Crystals with the antifluorite structure: lattice parameter a, Debye temperature, electron–phonon coupling constant and bulk modulus

Calculations with PBEsol in the unnamed code provide the lattice parameter a, Debye temperature, electron–phonon coupling constant and bulk modulus of the 8 crystals with the antifluorite structure shown in the table below.

| crystal | a (Å) | elastic Debye temperature (K) | electron–phonon coupling λ | bulk modulus (GPa) |
|---|---|---|---|---|
| Co2P | 5.0952 | 591.76 | 0.16 | 248.0 |
| Al2Au | 6.0040 | 295.82 | 0.33 | 115.3 |
| Ir2Sb | 6.0006 | 268.68 | 0.19 | 220.1 |
| In2Rh | 6.2873 | 230.17 | 0.33 | 108.4 |
| In2Pd | 6.3558 | 214.51 | 0.33 | 91.1 |
| Ga2Pt | 5.9205 | 190.46 | 0.66 | 129.3 |
| Ga2Au | 6.0856 | 174.25 | 0.52 | 86.7 |
| In2Au | 6.5338 | 173.70 | 0.39 | 70.9 |

As a rule, though with some exceptions, the crystals with a higher Debye temperature are those with a smaller electron–phonon coupling constant. Ga2Pt departs from this tendency. Its Debye temperature is higher than that of In2Au (190.46 K against 173.70 K), yet its electron–phonon coupling constant is larger (0.66 against 0.39).

In the series Al2Au 0.33, Ga2Au 0.52, In2Au 0.39, a single element is replaced by the next one down its group, but the electron–phonon coupling constant neither rises nor falls consistently. Ga2Pt stands at the upper end of the range, with an electron–phonon coupling constant of 0.66, and Co2P at the lower end, with 0.16.